## Crystals that contain scandium: formation energy, band gap and volume per atom

This table reports calculated formation energy, band gap and volume per atom for 10 crystals that contain scandium. The calculations were made with PBEsol in VASP.

| crystal | structure | formation energy (eV/atom) | band gap (eV) | volume per atom (Å³) |
|---|---|---|---|---|
| BaScNbSnO6 | R3m | -2.810 | 2.1 | 13.71 |
| ScIn3Si4O14 | C2 | -2.578 | 3.2 | 11.92 |
| Sc8TeSe7 | C2/m | -1.620 | 0.0 | 20.37 |
| La3Sc2N5 | C2/m | -1.525 | 0.0 | 15.29 |
| Sc5BN6 | P3m1 | -1.433 | 1.6 | 12.92 |
| Y2ScGaN4 | R3m | -1.428 | 0.5 | 12.27 |
| ScAgSe2 | R3m | -1.077 | 0.7 | 22.94 |
| ScTaGa2Pt2 | Pmc2_1 | -0.752 | 0.0 | 16.10 |
| La3Sc3Tl2C2 | P-4m2 | -0.387 | 0.0 | 22.65 |
| MgSc | R-3m | 0.025 | 0.0 | 23.31 |

The table shows a general trend of larger volumes per atom in crystals with higher formation energies. Y2ScGaN4 does not fit this tendency: its formation energy is higher than that of Sc8TeSe7 (-1.428 eV/atom against -1.620 eV/atom), yet its volume per atom is smaller (12.27 Å³ against 20.37 Å³). MgSc has the largest volume per atom in the table, at 23.31 Å³, while ScIn3Si4O14 has the smallest, at 11.92 Å³.

Whether each of these crystals can actually be made is not shown by such calculations. Some are known only on paper.